Calculations with r2SCAN in VASP supply the density of states near the Fermi level and maximum atomic spin moment of the 6 point defects in crystals that contain oxygen gathered in the following table. Structural relaxation preceded these calculations and was done with PBEsol.

| crystal | crystal structure | defect | DOS within 0.4 eV of the Fermi level (states/eV per atom) | max. spin moment of an atom (μB) |
|---|---|---|---|---|
| TiHClO | Pmm2 | 25% Te | 0.29 | 1.4 |
| MnInO3 | P6_3/mmc | O vacancy (3-fold site), cell of 29 atoms | 0.12 | 3.8 |
| ZrRuPb2O6 | I4mm | 16.7% N | 0.28 | 0.6 |
| Sr2TiReO6 | Fm-3m | Ca-doped, cell of 40 atoms | 0.21 | 1.8 |
| HfTiV2O8 | Cmm2 | V vacancy (site 1 of 2), cell of 23 atoms | 0.24 | 0.2 |
| VCr2O4 | spinel | O vacancy, cell of 27 atoms | 0.34 | 3.2 |

Here the maximum atomic spin moment and the density of states near the Fermi level appear to vary independently of each other. Of the crystals listed, the O vacancy in VCr2O4 has the highest density of states near the Fermi level, 0.34 states/eV per atom, and the O vacancy in MnInO3 the lowest, 0.12 states/eV per atom.